Here are 11 crystals of four elements. For each one we give the effective hole mass and mean nearest-neighbour distance, calculated with SCAN in VASP.

| crystal | hole mass (mₑ) | mean nearest-neighbour distance (Å) |
|---|---|---|
| ZrTiPb2O6 (P4mm) | 0.5 | 2.0660 |
| GaIn4AsP4 (Imm2) | 0.1 | 2.5116 |
| HfSi2SnO8 (Cmmm) | 1.5 | 1.8346 |
| AlTlAsP (R3m) | 0.1 | 2.4379 |
| Pb2SeSO6 (Pm) | 1.9 | 1.8001 |
| Ba2TiSnO6 (P4/mmm) | 1.2 | 2.1733 |
| NaMgCuTe2 (P-4m2) | 0.4 | 2.8166 |
| ZrHfNi2Sn2 (R3m) | 0.5 | 2.6103 |
| Al2GaInS6 (P-3m1) | 0.4 | 2.4016 |
| AlGaInP3 (P3m1) | 0.3 | 2.3844 |
| KScZr2O6 (Amm2) | 1.8 | 2.0928 |

The mean nearest-neighbour distance spans a range from 1.8001 Å for Pb2SeSO6 to 2.8166 Å for NaMgCuTe2. In most cases a larger mean nearest-neighbour distance goes with a smaller effective hole mass. Take ZrHfNi2Sn2 and AlGaInP3. The mean nearest-neighbour distance of ZrHfNi2Sn2 is larger, 2.6103 Å against 2.3844 Å. But its effective hole mass is larger, 0.5 mₑ against 0.3 mₑ. Compare NaMgCuTe2 with AlTlAsP as well. For NaMgCuTe2, the mean nearest-neighbour distance is larger: 2.8166 Å against 2.4379 Å. The effective hole mass of NaMgCuTe2 is larger all the same, with 0.4 mₑ against 0.1 mₑ. The mean nearest-neighbour distance of ZrTiPb2O6 is 2.0660 Å, that of KScZr2O6 is 2.0928 Å. These are close. Yet the effective hole mass is 0.5 mₑ for ZrTiPb2O6 and 1.8 mₑ for KScZr2O6.